### Crystals of space group R3m: minimum direct gap and effective hole mass

This table lists 7 crystals of space group R3m with their minimum direct gap and effective hole mass. All values were calculated with MS2 in GPAW 26.7.0. All structures were first relaxed with r2SCAN, and these relaxed structures were used here.

| crystal | minimum direct gap (eV) | hole mass (mₑ) |
|---|---|---|
| NaGeNO | 0.8 | 1.4 |
| NaCNO | 5.0 | 2.4 |
| KClO3 | 5.6 | 2.8 |
| CsClO3 | 5.9 | 3.4 |
| RbClO3 | 5.8 | 3.7 |
| HfTiPb2O6 | 2.8 | 0.6 |
| CdPbTe2 | 1.5 | 0.5 |

Crystals with a larger minimum direct gap mostly have a larger effective hole mass as well, though the rule does not hold for every pair. For CsClO3 and RbClO3 the tendency is reversed: minimum direct gap 5.9 eV against 5.8 eV, effective hole mass 3.4 mₑ against 3.7 mₑ, so CsClO3 has the larger minimum direct gap but the smaller effective hole mass. A single element is replaced by the next heavier one from the same group in this series, but the effective hole mass neither rises nor falls throughout: KClO3 2.8 mₑ, RbClO3 3.7 mₑ, CsClO3 3.4 mₑ.